Table of electron affinity and band gap: films that contain phosphorus

We ran PBEsol+D3(BJ) calculations in GPAW for 10 films that contain phosphorus, and the table shows the resulting electron affinity and band gap. Before these calculations, the crystal structures had been relaxed with PBE.

| crystal | crystal structure | film | electron affinity (eV) | band gap (eV) |
|---|---|---|---|---|
| Al2Ga3As3P2(100) | Imm2 | 6.0 Å | 4.982 | 0.37 |
| InP(10-10) | wurtzite | 14.6 Å | 4.379 | 0.79 |
| Al4GaP5(100) | I-4 | 17.4 Å | 4.718 | 0.89 |
| Al5GaAs4P2(010) | Cm | 18.0 Å | 4.399 | 0.92 |
| In2AsP(11-20) | R3m | 8.6 Å | 4.136 | 0.96 |
| Al3Ga2As3P2(100) | Imm2 | 8.0 Å | 4.220 | 1.17 |
| GaP(110) | zinc blende | 11.7 Å | 4.144 | 1.18 |
| GaInP2(100) | Pmn2_1 | 8.1 Å | 3.804 | 1.69 |
| AlIn2As2P(010) | Cm | 4.2 Å | 3.508 | 1.83 |
| AlP(11-20) | wurtzite | 7.8 Å | 4.020 | 1.86 |

The electron affinity spans from 3.508 eV for AlIn2As2P(010) up to 4.982 eV for Al2Ga3As3P2(100). As a rule of thumb for this set, the larger the electron affinity, the smaller the band gap, with some exceptions. The trend does not hold for Al4GaP5(100) and InP(10-10). Al4GaP5(100) has a larger electron affinity than InP(10-10) (4.718 eV and 4.379 eV). Its band gap of 0.89 eV is still larger than the 0.79 eV of InP(10-10). The mean electron affinity is 3.957 eV for the 4 crystals that contain indium and 4.414 eV for all the others.